**Point defects in crystals that contain niobium: change in volume per atom, density of states near the Fermi level and distance to the site's neighbours**

The calculations used PBE+D3(BJ) in the unnamed plane-wave code and cover 11 point defects in crystals that contain niobium. For each, the table gives the change in volume per atom, density of states near the Fermi level and distance to the site's neighbours.

| crystal | crystal structure | defect | change in volume (%) | DOS within 0.4 eV of the Fermi level (states/eV per atom) | mean distance to neighbours (Å) |
|---|---|---|---|---|---|
| NbW2Se2S4 | Cm | 12.5% Cl | 0.52 | 0.19 | 2.498 |
| HfNbSnS6 | P3m1 | Zr-doped, cell of 36 atoms | 0.01 | 0.25 | 2.542 |
| NbSnSeS3 | P3m1 | W-doped, cell of 24 atoms | 0.42 | 0.32 | 2.491 |
| NbWSeS3 | P3m1 | V-doped, cell of 24 atoms | -1.18 | 0.34 | 2.436 |
| NbW2MoSe8 | P3m1 | In-doped, cell of 48 atoms | 1.74 | 0.37 | 2.672 |
| NbMoS4 | Cm | Bi-doped, cell of 36 atoms | 2.02 | 0.41 | 2.953 |
| NbWSe2S2 | P-6m2 | I-doped, cell of 24 atoms | 1.78 | 0.41 | 2.765 |
| NbVW2S8 | Pmm2 | P-doped, cell of 24 atoms | -0.71 | 0.42 | 2.427 |
| NbSbS4 | P-6m2 | 8.33% W | -0.09 | 0.51 | 2.443 |
| TiNbW2Se4S4 | P-6m2 | 25% Sb | 0.55 | 0.55 | 2.905 |
| NbMoSe2S2 | P-6m2 | 25% Cl | -1.11 | 0.61 | 2.543 |

There is a tendency for the distance to the site's neighbours to be larger where the change in volume per atom is larger. W-doped NbSnSeS3 and NbMoSe2S2 with 25% Cl run against this tendency. W-doped NbSnSeS3 has the larger change in volume per atom of the two (0.42 % against -1.11 %), yet its distance to the site's neighbours is smaller (2.491 Å against 2.543 Å). The largest change in volume per atom in the table belongs to Bi-doped NbMoS4, at 2.02 %, and the smallest change in volume per atom to V-doped NbWSeS3, at -1.18 %.